The following 7 crystals that contain sulfur were calculated with PET-OMat-S in UPET, and the table reports their volume per atom, density and formation energy. The mean atomic mass column follows from the formula of each crystal and is included for reference.

\begin{tabular}{lrrrrr}
\hline
crystal & structure & volume per atom (Å³) & mean atomic mass (u) & density (g/cm³) & formation energy (eV/atom) \\
\hline
CdSnSeS & P3m1 & 24.408 & 85.5 & 5.82 & -0.45 \\
CdPbS2 & R3m & 30.817 & 95.9 & 5.17 & -0.48 \\
Hf2Ni3S2 & R-3m & 14.740 & 85.3 & 9.61 & -0.55 \\
Cd3SeS2 & Cmc2\_1 & 27.360 & 80.1 & 4.86 & -0.64 \\
Na5LiS6 & Amm2 & 21.985 & 26.2 & 1.98 & -0.84 \\
Mg3PbS4 & Pm-3m & 20.737 & 51.0 & 4.09 & -1.06 \\
Sr2NbInS6 & Pmm2 & 26.488 & 57.5 & 3.61 & -1.19 \\
\hline
\end{tabular}

- The mean atomic masses and densities broadly follow each other: where the mean atomic mass is higher, the density is mostly higher too.
- One departure concerns CdPbS2 and Hf2Ni3S2. The mean atomic mass is 95.9 u for CdPbS2 and 85.3 u for Hf2Ni3S2, while the density is 5.17 g/cm³ and 9.61 g/cm³ respectively, so the density of CdPbS2 is lower despite the higher mean atomic mass.
- In CdPbS2, the atoms are heavier than in Hf2Ni3S2, yet CdPbS2 is the less dense crystal. The reason is the volume per atom, 30.817 Å³ compared with 14.740 Å³, because density is obtained by dividing the mean atomic mass by the volume per atom.
- The density is highest for Hf2Ni3S2 and lowest for Na5LiS6, with values of 9.61 g/cm³ and 1.98 g/cm³ respectively.